We calculated the mean nearest-neighbour distance, work function and density of states near the Fermi level of 10 films that contain lithium. The method was PBEsol, and the program was GPAW. The results fill the table below.

| crystal | crystal structure | film | mean nearest-neighbour distance (Å) | work function (eV) | DOS within 0.2 eV of the Fermi level (states/eV per atom) |
|---|---|---|---|---|---|
| Li3Y2(11-20) | – | 8 Å, Y at the surface | 3.0388 | 3.13 | 1.46 |
| Li2Hf3Sn5(11-20) | – | 8 Å, Li at the surface | 3.0248 | 3.55 | 0.67 |
| Li5Sn2(0001) | R-3m | 13.2 Å | 2.8020 | 3.43 | 0.49 |
| Li3Ga2(0001) | R-3m | 9.2 Å | 2.5852 | 4.23 | 0.47 |
| Li2Al10Cd3(100) | – | 7 Å, Li at the surface | 2.8074 | 3.76 | 0.45 |
| LiBi(110) | P4/mmm | 11.8 Å | 3.0987 | 3.86 | 0.39 |
| Li3GaIn(11-20) | R3m | 9.0 Å | 2.7097 | 3.85 | 0.31 |
| Li5Al4(10-10) | P-3m1 | 15.4 Å | 2.6967 | 3.42 | 0.27 |
| Li7Zn2Al6(10-11) | – | 11 Å, Zn at the surface | 2.6836 | 3.73 | 0.26 |
| Li2Si(11-20) | R-3m | 8.6 Å | 2.4686 | 3.28 | 0.21 |

The work function ranges from 3.13 eV for Li3Y2(11-20) up to 4.23 eV for Li3Ga2(0001). The work function and the density of states near the Fermi level vary here without a clear connection.